For 6 films with (100) faces that contain oxygen, the work function and density of states near the Fermi level were calculated with PBE using VASP and are given below. The geometries were taken from an earlier relaxation with LDA.

```json
[
  {"crystal": "WO2(100)", "crystal structure": "rutile", "film": "12.3 Å", "work function (eV)": 5.91, "DOS within 0.2 eV of the Fermi level (states/eV per atom)": 0.324},
  {"crystal": "V5Se2O8(100)", "crystal structure": "–", "film": "11 Å, Se at the surface", "work function (eV)": 4.89, "DOS within 0.2 eV of the Fermi level (states/eV per atom)": 0.439},
  {"crystal": "Ti3Ir3Se2O10(100)", "crystal structure": "–", "film": "10 Å, Se at the surface", "work function (eV)": 5.77, "DOS within 0.2 eV of the Fermi level (states/eV per atom)": 0.604},
  {"crystal": "Ti3Ir3S2O10(100)", "crystal structure": "–", "film": "10 Å, S at the surface", "work function (eV)": 6.16, "DOS within 0.2 eV of the Fermi level (states/eV per atom)": 0.611},
  {"crystal": "TiIrO4(100)", "crystal structure": "–", "film": "10 Å, O at the surface", "work function (eV)": 5.79, "DOS within 0.2 eV of the Fermi level (states/eV per atom)": 0.612},
  {"crystal": "VO2(100)", "crystal structure": "P4_2/mnm", "film": "11.3 Å", "work function (eV)": 5.60, "DOS within 0.2 eV of the Fermi level (states/eV per atom)": 0.639}
]
```

The highest density of states near the Fermi level belongs to VO2(100) (0.639 states/eV per atom). The lowest belongs to WO2(100) (0.324 states/eV per atom). In this table, the density of states near the Fermi level and the work function show no clear relation. The 3 crystals that contain titanium have a mean density of states near the Fermi level of 0.609 states/eV per atom. For the others, the mean is 0.467 states/eV per atom.